## Crystals of two elements, with Young's modulus, elastic constant C33 and mean nearest-neighbour distance

Each of the 9 crystals of two elements in this table has its Young's modulus, elastic constant C33 and mean nearest-neighbour distance given, calculated with PBEsol in the unnamed code.

| crystal | structure | Young's modulus (GPa) | C33 (GPa) | mean nearest-neighbour distance (Å) |
|---|---|---|---|---|
| PaSb2 | P4/nmm | 117 | 141 | 3.0808 |
| WS3 | P6/mmm | 106 | 217 | 2.3229 |
| Cr2N | P-31m | 404 | 447 | 1.8999 |
| WSe3 | P6/mmm | 81 | 163 | 2.4489 |
| AlMo3 | P4/mmm | 208 | 308 | 2.7057 |
| Al3Cd | P-6m2 | 65 | 104 | 2.8455 |
| Nb2W3 | I4/mmm | 281 | 425 | 2.7533 |
| WN | wurtzite | 209 | 694 | 1.9863 |
| Ta2Pt | I4/mcm | 289 | 516 | 2.6739 |

The Young's modulus ranges from 65 GPa for Al3Cd up to 404 GPa for Cr2N. Crystals with a higher elastic constant C33 mostly have a higher Young's modulus too. WN and Cr2N go against this. WN has the higher elastic constant C33, 694 GPa to 447 GPa, while its Young's modulus of 209 GPa is lower than the 404 GPa of Cr2N.